# Computed band gap, electron affinity and ionisation energy for films with (11-20) faces

Below are 12 films with (11-20) faces with their band gap, electron affinity and ionisation energy, each calculated with PBE using GPAW 26.7.0. The crystal structures come from an earlier relaxation with a different method, PBEsol.

```
crystal          crystal structure             film  band gap (eV)  electron affinity (eV)  ionisation energy (eV)
MgCdSe2(11-20)                R-3m            7.9 Å          0.545                   4.534                     5.1
Hg3Te2Se(11-20)               P3m1            6.8 Å          0.777                   4.143                     4.9
TiSiC2(11-20)                 P3m1            9.7 Å          0.941                   3.289                     4.2
Al2GaP3(11-20)                P3m1            7.7 Å          1.331                   4.326                     5.7
NaBiSe2(11-20)                 R3m            9.8 Å          1.376                   3.807                     5.2
Ga2AsP(11-20)                 P3m1            7.8 Å          1.567                   3.792                     5.4
ZnGaPS(11-20)                  R3m            7.6 Å          2.031                   3.695                     5.7
Zn2TeS(11-20)                 P3m1            8.1 Å          2.094                   3.369                     5.5
InAgTeS(11-20)                 R3m            4.0 Å          2.562                   3.225                     5.8
Si2GeSn(11-20)                P3m1  4.1 Å, H-capped          2.592                   2.793                     5.4
MgBeO2(11-20)                 P3m1           10.5 Å          3.455                   1.770                     5.2
RbKCl2(11-20)                 R-3m           11.3 Å          4.113                   1.421                     5.5
```

No crystal here exceeds RbKCl2(11-20) in band gap (4.113 eV), and none falls below MgCdSe2(11-20) (0.545 eV). The electron affinity and the band gap mostly run in opposite directions: a larger electron affinity usually comes with a smaller band gap. One exception involves Ga2AsP(11-20) and TiSiC2(11-20). The electron affinity of Ga2AsP(11-20) (3.792 eV) exceeds that of TiSiC2(11-20) (3.289 eV), while its band gap (1.567 eV) is larger than that of TiSiC2(11-20) (0.941 eV).